Copper vacancies and their calculated outward shift of the neighbours, maximum shift of a host atom and defect formation energy

For 20 copper vacancies, the outward shift of the neighbours, maximum shift of a host atom and defect formation energy listed here were obtained from calculations with PBEsol, carried out in the unnamed plane-wave code.

| crystal | crystal structure | defect | mean outward shift of neighbours (Å) | max. shift of a host atom (Å) | defect formation energy (eV) |
|---|---|---|---|---|---|
| Ba2CuHgS4 | P4/mmm | Cu vacancy, cell of 31 atoms | 0.1 | 0.06 | 0.8 |
| ZnCu2GeS4 | I-42m | Cu vacancy, cell of 31 atoms | -0.1 | 0.10 | 0.7 |
| CuSnF6 | P-1 | Cu vacancy, cell of 31 atoms | 0.1 | 0.28 | 4.3 |
| NiCu | R-3m | Cu vacancy, cell of 31 atoms | 0.0 | 0.05 | 1.5 |
| Al4CuPt3 | R3 | Cu vacancy, cell of 31 atoms | -0.1 | 0.11 | 0.3 |
| LaCuAuGe2 | I-4m2 | Cu vacancy, cell of 24 atoms | 0.0 | 0.03 | 0.7 |
| SrCu2Sb2 | P4/nmm | Cu vacancy (5-fold site), cell of 29 atoms | -0.1 | 0.24 | 0.2 |
| ZnCu7 | P2/m | Cu vacancy (site 3 of 5), cell of 31 atoms | 0.0 | 0.04 | 1.3 |
| ThRbCuS3 | Cmcm | Cu vacancy, cell of 35 atoms | 0.2 | 0.23 | 1.6 |
| YCu3Te3 | R-3 | Cu vacancy, cell of 27 atoms | 0.0 | 0.25 | -0.2 |
| SrCaCu2P2 | P-3m1 | Cu vacancy, cell of 23 atoms | 0.0 | 0.10 | 0.7 |
| AlCoCu2 | R-3m | Cu vacancy, cell of 35 atoms | 0.0 | 0.04 | 1.3 |
| ScInCu | P6_3/mmc | Cu vacancy, cell of 35 atoms | -0.1 | 0.18 | 1.1 |
| Ga3InCu4O8 | P2/m | Cu vacancy (site 1 of 2), cell of 31 atoms | 0.1 | 0.09 | 1.1 |
| CrCuS2 | R3m | Cu vacancy, cell of 27 atoms | 0.0 | 0.09 | 0.1 |
| Cu3AsS4 | P-43m | Cu vacancy, cell of 31 atoms | -0.1 | 0.12 | 0.9 |
| Sr2ZrCu2Se5 | C2/m | Cu vacancy, cell of 29 atoms | -0.1 | 0.13 | 0.6 |
| GaCuHg2Se4 | I-42m | Cu vacancy, cell of 31 atoms | -0.1 | 0.12 | 0.6 |
| TaCu3Se4 | P-43m | Cu vacancy, cell of 31 atoms | 0.0 | 0.04 | 1.1 |
| AlCu6Sn | Pmm2 | Cu vacancy (site 2 of 4), cell of 31 atoms | 0.0 | 0.15 | 0.8 |

The largest maximum shift of a host atom in the table belongs to the Cu vacancy in CuSnF6 (0.28 Å). The smallest is that of the Cu vacancy in LaCuAuGe2 (0.03 Å). For the crystals listed, knowledge of the maximum shift of a host atom gives little indication of the defect formation energy. Defect energies are stated for neutral defects, with atoms exchanged with the pure elements.